### Calculated density and volume per atom of crystals of space group I4_1md

Here the density and volume per atom of 6 crystals of space group I4_1md are shown. Each value was calculated in SIESTA, with vdW-DF-cx as the method.

| crystal | density (g/cm³) | volume per atom (Å³) |
|---|---|---|
| Ba2S3 | 4.4 | 28.09 |
| LaAlGe | 5.7 | 23.22 |
| LaGaGe | 6.7 | 23.09 |
| LaIrGe | 9.9 | 22.50 |
| TaP | 11.2 | 15.66 |
| HfTiO4 | 7.0 | 11.49 |

In general, the volume per atom tends to be smaller where the density is higher. This is a tendency, not a strict rule. The trend does not hold everywhere. Compared with HfTiO4, LaIrGe has a higher density (9.9 g/cm³ against 7.0 g/cm³), but its volume per atom is larger (22.50 Å³ against 11.49 Å³). For LaIrGe, each atom takes up more room than in HfTiO4, yet the density is higher. This is because the mean atomic mass of LaIrGe, 134.59 u, is greater than that of HfTiO4, 48.39 u. Of all crystals in the table, TaP has the highest density, 11.2 g/cm³, while Ba2S3 has the lowest density, 4.4 g/cm³.